Results for crystals of two elements: elastic constant C44 and mean nearest-neighbour distance

We calculated elastic constant C44 and mean nearest-neighbour distance for 13 crystals of two elements. The method was LDA and the program was CP2K. The results are collected in the table below.

| crystal | C44 (GPa) | mean nearest-neighbour distance (Å) |
|---|---|---|
| ZnO (wurtzite) | 35.58 | 1.955 |
| CdS (zinc blende) | 27.00 | 2.512 |
| Sc2Se3 (P-3m1) | 0.93 | 2.610 |
| Si3Ge (P3m1) | 49.89 | 2.346 |
| BN (rock salt) | 663.28 | 1.733 |
| CaSe (rock salt) | 30.63 | 2.909 |
| ZnSe (wurtzite) | 25.42 | 2.419 |
| Ge3C (P3m1) | 59.34 | 2.105 |
| InSe (P-6m2) | 10.17 | 2.629 |
| GaS (P6_3/mmc) | 10.65 | 2.314 |
| CoGe (CsCl type) | 33.92 | 2.471 |
| AsP3 (R-3m) | 75.32 | 2.315 |
| In2S3 (P-3m1) | 10.48 | 2.556 |

Most crystals with a larger mean nearest-neighbour distance have a lower elastic constant C44. This is a tendency, not a strict rule. The tendency does not hold everywhere. Take CoGe and GaS. The mean nearest-neighbour distance of CoGe is 2.471 Å and that of GaS is 2.314 Å, so CoGe has the larger mean nearest-neighbour distance. Even so, the elastic constant C44 of CoGe is higher than that of GaS, 33.92 GPa compared with 10.65 GPa. The highest elastic constant C44 in this set belongs to BN, and the lowest elastic constant C44 belongs to Sc2Se3. Their values are 663.28 GPa and 0.93 GPa.